# Calculated mean nearest-neighbour distance and density of states near the Fermi level of crystals of space group P-3m1

This table gives calculated mean nearest-neighbour distance and density of states near the Fermi level for 6 crystals of space group P-3m1. The calculations used r2SCAN+SOC and were run in the unnamed plane-wave code. No calculation was needed for the mean atomic mass. It is fixed by each formula.

| crystal | mean nearest-neighbour distance (Å) | mean atomic mass (u) | DOS within 0.2 eV of the Fermi level (states/eV per atom) |
|---|---|---|---|
| Sc2TiN3 | 2.18 | 30.0 | 0.2 |
| Sc2HfN3 | 2.23 | 51.7 | 0.2 |
| Sc2ZrN3 | 2.26 | 37.2 | 0.2 |
| IrRu | 2.66 | 146.6 | 0.9 |
| PdRu | 2.66 | 103.7 | 1.3 |
| RuMo | 2.68 | 98.5 | 1.0 |

As a rule, a larger mean nearest-neighbour distance comes with a higher density of states near the Fermi level here, with some exceptions. Compare RuMo and PdRu. The mean nearest-neighbour distance is 2.68 Å for RuMo and 2.66 Å for PdRu, so RuMo has the larger mean nearest-neighbour distance. Still, its density of states near the Fermi level of 1.0 states/eV per atom is lower than the 1.3 states/eV per atom of PdRu.